The gap between filled and empty levels and outward shift of the neighbours reported here for 12 point defects in crystals that contain tellurium are calculated values. They were obtained with the unnamed code, using PBEsol.

| crystal | crystal structure | defect | gap between filled and empty levels (eV) | mean outward shift of neighbours (Å) |
|---|---|---|---|---|
| BeTeO4 | I-4 | O vacancy, cell of 29 atoms | 1.87 | 0.14 |
| Zn3Te2Se | I-4m2 | Te-on-Se antisite, cell of 30 atoms | 1.13 | 0.14 |
| HgTe | P3_221 | Te vacancy, +2.25% biaxial strain in the (0001) plane, cell of 23 atoms | 0.63 | −0.84 |
| In7Te10 | R32 | Te vacancy (site 5 of 5), cell of 33 atoms | 0.62 | −0.51 |
| Zn3Cd2Te2S3 | R3m | S vacancy (site 2 of 3), cell of 29 atoms | 0.45 | −0.36 |
| SrGa2Te2Se2 | Cccm | Sr-on-Te antisite, cell of 28 atoms | 0.25 | −0.47 |
| Cd3Hg3Te5S | Cm | Te-on-Hg antisite (site 1 of 3), cell of 36 atoms | 0.12 | 0.14 |
| MgZn6Te7 | R3m | Zn vacancy (site 6 of 6), cell of 41 atoms | 0.00 | −0.19 |
| Pb5Te4Se | I4/mmm | Pb-on-Te antisite (site 1 of 2), cell of 30 atoms | 0.00 | 0.01 |
| Al2TeC | R3m | Al-on-Te antisite, cell of 64 atoms | 0.00 | −0.16 |
| GeBi2Te4 | – | Bi vacancy (site 1 of 2), sheet, cell of 27 atoms | 0.00 | −0.06 |
| ZnHg3Te2Se2 | Cm | Te-on-Zn antisite, cell of 32 atoms | 0.00 | 0.23 |

No clear relation between the outward shift of the neighbours and the gap between filled and empty levels is apparent in this table.